The table lists the outward shift of the neighbours, maximum shift of a host atom and defect formation energy of 15 point defects in crystals that contain tantalum, all calculated with MACE-MPA-0 in MACE.

```
crystal      crystal structure                                                        defect  mean outward shift of neighbours (Å)  max. shift of a host atom (Å)  defect formation energy (eV)
LiTa2AgO6                   R3                    Ta vacancy (site 1 of 2), cell of 39 atoms                                   0.2                           0.89                        12.988
Ba3MgTaNbO9               P3m1           O vacancy (next to 1 Mg and 1 Ta), cell of 29 atoms                                   0.2                           0.16                         5.960
Ta2O5                     C2/m                     O vacancy (site 2 of 3), cell of 27 atoms                                   0.1                           0.36                         5.821
Ta3NbN4O4                   Cm                     O vacancy (site 4 of 4), cell of 35 atoms                                   0.1                           0.23                         5.129
Li2TaSbO6                   R3                    Li vacancy (site 1 of 2), cell of 39 atoms                                   0.1                           0.09                         3.625
TaMoC2                   P-6m2                                  Ta vacancy, cell of 35 atoms                                   0.1                           0.14                         3.936
MgTaNbO6               P-42_1m                           Mg-on-Ta antisite, cell of 36 atoms                                   0.1                           0.16                         7.478
TaNbCo4                  F-43m                           Ta-on-Co antisite, cell of 24 atoms                                   0.0                           0.11                         0.655
Ta2C                 CdI2 type                                   C vacancy, cell of 26 atoms                                   0.0                           0.04                         0.697
Ta8Pt                   I4/mmm             Pt-on-Ta antisite (8-fold site), cell of 27 atoms                                   0.0                           0.17                         0.383
TaNbP2                      Cm                     P vacancy (site 6 of 6), cell of 35 atoms                                   0.0                           0.04                         3.374
Hf3TaSi8                  C222  Ta-on-Hf antisite (next to 4 Hf and 10 Si), cell of 24 atoms                                   0.0                           0.03                         0.123
Ta2NbN3                   Amm2                           Ta-on-Nb antisite, cell of 30 atoms                                   0.0                           0.02                        -0.057
TaMoN2                    P3m1                     N vacancy (site 3 of 4), cell of 31 atoms                                  -0.1                           0.13                         1.485
Ta3NbSiC3                 Immm           Ta vacancy (next to 5 C and 1 Si), cell of 31 atoms                                  -0.5                           2.51                         2.012
```

At 12.988 eV, the defect formation energy of the Ta vacancy in LiTa2AgO6 is the highest in the set. That of the Ta-on-Nb antisite in Ta2NbN3, -0.057 eV, is the lowest. Crystals with a higher defect formation energy mostly have a larger outward shift of the neighbours as well. With a defect formation energy of 2.012 eV, the Ta vacancy in Ta3NbSiC3 exceeds the Ta-on-Hf antisite in Hf3TaSi8 (0.123 eV) in this respect, yet the outward shift of the neighbours of the Ta vacancy in Ta3NbSiC3, -0.5 Å, is smaller than that of the Ta-on-Hf antisite in Hf3TaSi8, 0.0 Å. Likewise, the N vacancy in TaMoN2 has a higher defect formation energy than the Ta-on-Nb antisite in Ta2NbN3 (1.485 eV and -0.057 eV, respectively), but the outward shift of the neighbours of the N vacancy in TaMoN2 is smaller, at -0.1 Å against 0.0 Å. The 6 crystals that contain oxygen have a mean defect formation energy of 6.833 eV, the others one of 1.401 eV. All defects are taken as neutral, with energies referred to atoms exchanged with the pure elements.